For 15 crystals of 5 elements, the table gives the minimum direct gaps. These values come from calculations with PBEsol, carried out in Quantum ESPRESSO. Unlike the other columns, the mean atomic mass needs no calculation beyond the chemical formula.

| crystal | structure | mean atomic mass (u) | minimum direct gap (eV) |
|---|---|---|---|
| BaInBO3F2 | P-62c | 43.6 | 4.2 |
| Sc3Zn2Ga3CdO12 | Cm | 37.1 | 2.2 |
| SrSiGePbO6 | Pmmm | 49.2 | 1.1 |
| Ba4ZrTiSn2O12 | I4/mmm | 55.9 | 2.2 |
| MgScGa3CdO8 | R3m | 37.1 | 2.4 |
| Al12BiSb2As3P6 | P1 | 49.5 | 0.6 |
| Al5Ga2InSb2As6 | Pm | 67.6 | 0.5 |
| LiTaNbAgO6 | R3 | 48.5 | 2.1 |
| HfW2SnN4O4 | Cm | 65.4 | 1.7 |
| KLaZrHfO6 | F-43m | 54.4 | 2.7 |
| Y2Sc2AlInN6 | P2/m | 41.1 | 0.9 |
| SrTiSnPbO6 | P4mm | 55.7 | 2.6 |
| Na2Li2Ta3NbO12 | R3 | 44.4 | 3.3 |
| CsKAgBiBr6 | F-43m | 96.8 | 2.2 |
| BaAlPO3F2 | P-62c | 35.2 | 0.5 |

If we set the mean atomic mass against the minimum direct gap, no clear pattern emerges for these crystals. The mean minimum direct gap is 0.6 eV for the 4 crystals that contain aluminium and 2.4 eV for all the others.